## Net spin moments per atom for a set of crystals that contain niobium

The values below are calculated, not measured. They give the net spin moments per atom of 8 crystals that contain niobium, from RPBE runs in SIESTA. The atomic positions and cells had been relaxed with PBE before these runs. The mean atomic mass is not a calculated result. It follows from the formula.

| crystal | structure | net moment per atom (μB) | mean atomic mass (u) |
|---|---|---|---|
| HfTi2NbO8 | Pm | 0.1 | 41 |
| Nb2WMoO8 | C2/m | 0.1 | 49 |
| NbVO4 | P-42_1m | 0.3 | 35 |
| NbMnP | Pnma | 0.4 | 60 |
| CaNbFePbO6 | F-43m | 0.5 | 49 |
| NbFe | CsCl type | 0.5 | 74 |
| NbCo2Ni | Pmm2 | 0.6 | 67 |
| NbFe2 | P6_3/mmc | 0.9 | 68 |

The net spin moment per atom averages 0.2 μB over the 4 crystals that contain oxygen. Over the other crystals it averages 0.6 μB. The table shows a trend. When the net spin moment per atom is larger, the mean atomic mass is mostly higher too. Compare NbVO4 and Nb2WMoO8: net spin moment per atom 0.3 μB and 0.1 μB, mean atomic mass 35 u and 49 u. Here the crystal with the larger net spin moment per atom has the lower mean atomic mass, against the trend.

These calculations do not show whether all of these crystals can be made. Some of them exist only on paper.